Work function and surface energy computed for films with (0001) faces

I calculated the work function and surface energy of 7 films with (0001) faces with PBE, using VASP 6.6.1, and the values are collected in the table below.

\begin{tabular}{lrrrr}
\hline
crystal & crystal structure & film & work function (eV) & surface energy (J/m²) \\
\hline
TaGe2(0001) & P6\_222 & 6.8 Å & 4.3 & 1.712 \\
CoCu2(0001) & P-3m1 & 6.3 Å & 4.9 & 1.430 \\
ZnPd3(0001) & P6\_3/mmc & 4.5 Å & 4.9 & 1.209 \\
Ag(0001) & hcp & 7.3 Å & 4.6 & 0.765 \\
NaMo3S3(0001) & P6\_3/m & 11.1 Å & 4.5 & 0.950 \\
GaMoSi(0001) & P3\_212 & 11.0 Å & 4.1 & 1.960 \\
WSi2(0001) & P6\_222 & 11.1 Å & 4.3 & 1.911 \\
\hline
\end{tabular}

Where the surface energy is higher, the work function is mostly smaller. I'd point out CoCu2(0001) and NaMo3S3(0001) as a counterexample. CoCu2(0001) has a surface energy of 1.430 J/m² and NaMo3S3(0001) one of 0.950 J/m², while their work functions are 4.9 eV and 4.5 eV, so the work function of CoCu2(0001) is larger.